### Table of band gap and effective electron mass for single layers

This section reports band gap and effective electron mass of 19 single layers, computed with PBEsol in GPAW. Geometry relaxation had been carried out with r2SCAN and was not repeated here.

```
crystal       band gap (eV)  electron mass (mₑ)
ScBiSb2Se6            0.855                 0.2
BiSbSe3               0.618                 0.1
SnPHO3                4.209                 2.1
In3Se2S               1.536                 0.2
BiSbS3                0.803                 0.2
BiSbTe3               0.779                 0.1
W2MoSe2S4             1.644                 0.4
MgSn3O4               2.606                 0.5
MgI2                  3.942                 0.9
ZnSn3O4               2.543                 0.6
InBi2SbTe6            0.571                 0.3
W2MoTe3Se2S           1.228                 0.5
W2MoTe4Se2            1.109                 0.4
WMoTe2SeS             1.159                 0.5
W2Mo2Te4Se3S          1.260                 0.5
W2MoTeSe2S3           1.471                 0.5
CdI2                  2.628                 0.7
WMoTe2Se2             1.265                 0.5
ZnI2                  2.192                 0.5
```

A larger band gap mostly goes with a larger effective electron mass in this set. A counterexample is In3Se2S against WMoTe2SeS: its band gap is larger (1.536 eV against 1.159 eV), but its effective electron mass of 0.2 mₑ is smaller than the 0.5 mₑ of WMoTe2SeS. A mean band gap of 3.119 eV is found for the 3 crystals that contain oxygen, and one of 1.441 eV for the rest.